For 10 point defects in crystals that contain magnesium, the distance to the site's neighbours and change in volume per atom were computed with PBEsol in VASP, and the results appear in the table.

```
crystal,crystal structure,defect,mean distance to neighbours (Å),change in volume (%)
Mg3Bi2,P-3m1,"Sb-doped, cell of 30 atoms",3.211,1.46
Mg,hcp,6.25% Ag,3.078,-3.62
Mg6TeSe3S2,P3m1,"Cl-doped, cell of 36 atoms",2.676,1.80
MgHgTeSe,P3m1,11.1% Al,2.584,0.10
MgTe,wurtzite,"S-doped, cell of 36 atoms",2.504,-2.17
MgSe,zinc blende,12.5% Al,2.499,0.14
MgZnTe2,P3m1,"P-doped, cell of 36 atoms",2.421,-1.87
MgO,rock salt,"As-doped, cell of 32 atoms",2.371,8.47
Mg2OsH6,Fm-3m,"Sc-doped, cell of 36 atoms",2.300,0.20
MgZnO2,P-6m2,12.5% N,2.045,0.35
```

Among these crystals, Sb-doped Mg3Bi2 had the largest distance to the site's neighbours, at 3.211 Å, and MgZnO2 with 12.5% N the smallest, at 2.045 Å. Across these crystals, the distance to the site's neighbours and the change in volume per atom appeared to vary independently.